Here we look at 11 crystals that contain tellurium. Their maximum zone-centre phonon frequency without LO shift and elastic constant C11 were calculated with PBE, using VASP 6.6.1, and are collected in the table.

| crystal | structure | max. phonon at Γ, no LO shift (cm⁻¹) | C11 (GPa) |
|---|---|---|---|
| TiPbTeO2 | P4/mmm | 336.86 | 193 |
| LaTe | rock salt | 146.12 | 140 |
| CdPbTe2 | R-3m | 106.47 | 65 |
| Zn2BeHg2Te5 | R3m | 456.67 | 64 |
| Mg2Zn2HgTe5 | R3m | 273.70 | 60 |
| MgHgTeSe | P3m1 | 232.85 | 60 |
| ZnCdTe2 | P3m1 | 164.39 | 59 |
| MnCdTe2 | R3m | 176.74 | 58 |
| MgCd2Te3 | I-4m2 | 251.88 | 56 |
| Ba2TeO | R-3m | 212.27 | 47 |
| ZnHgSiTe4 | I-4 | 341.29 | 39 |

In this set, no crystal has a maximum zone-centre phonon frequency without LO shift above that of Zn2BeHg2Te5 (456.67 cm⁻¹), and none has one below that of CdPbTe2 (106.47 cm⁻¹). The maximum zone-centre phonon frequency without LO shift does not follow the elastic constant C11 in any clear way for these crystals.

Compare CdPbTe2 with Zn2BeHg2Te5. Their elastic constants C11 are almost equal, 65 GPa and 64 GPa, while their maximum zone-centre phonon frequencies without LO shift differ clearly: 106.47 cm⁻¹ against 456.67 cm⁻¹. Averaged over the 4 crystals that contain mercury, the maximum zone-centre phonon frequency without LO shift is 326.13 cm⁻¹, against 199.25 cm⁻¹ for the remaining crystals.